For this table we calculated the net spin moment per atom and formation energy of 15 crystals of space group Pnma that contain gallium, using PBE+U as implemented in VASP 6.6.1. Unlike the other columns, the mean atomic mass is worked out from the formula alone.

| crystal | mean atomic mass (u) | net moment per atom (μB) | formation energy (eV/atom) |
|---|---|---|---|
| Gd3GaP3 | 90.6 | 3.12 | -1.08 |
| EuMgGa | 82.0 | 2.45 | -0.34 |
| GdGaRh | 110.0 | 2.40 | -0.83 |
| EuGaRh | 108.2 | 2.37 | -0.60 |
| GdGaCo | 95.3 | 2.36 | -0.27 |
| EuGaAg2 | 109.4 | 1.79 | -0.31 |
| EuGaPd2 | 108.6 | 1.78 | -0.71 |
| EuGaNi2 | 84.8 | 1.75 | -0.28 |
| EuGaBi4 | 176.3 | 1.20 | -0.25 |
| Ca2GdGaAs3 | 76.0 | 1.10 | -0.98 |
| EuGaIn4Au | 125.4 | 1.02 | -0.30 |
| EuMnAl2Ga | 66.1 | 0.94 | -0.22 |
| GaCdCoO4 | 43.6 | 0.00 | -1.61 |
| SrGaFeO4 | 39.6 | 0.00 | -2.31 |
| BaGdGa | 121.4 | 0.00 | -0.29 |

If you compare net spin moment per atom with mean atomic mass row by row, no consistent trend shows up.